For 7 crystals of space group P6_3mc that contain germanium, we calculated the minimum optical phonon frequency and band gap. The calculations used r2SCAN and were carried out in the unnamed plane-wave code.

```
crystal	min. optical phonon at Γ (cm⁻¹)	band gap (eV)
TiGeO4	-57	4.9
CaCdGeP2	36	0.2
LiZnGe	63	0.0
TaGeC2	53	0.0
GeSnO4	-135	2.9
Ge3Sn	42	0.0
SiGe	54	0.7
```

As a rule, the band gap is smaller where the minimum optical phonon frequency is higher. SiGe and Ge3Sn go against this tendency. SiGe has the higher minimum optical phonon frequency, 54 cm⁻¹ against 42 cm⁻¹. Yet its band gap is larger, 0.7 eV against 0.0 eV.

A negative entry in this table should not be read literally. It marks an imaginary phonon frequency. Such a frequency tells us that the crystal is not stable in this form.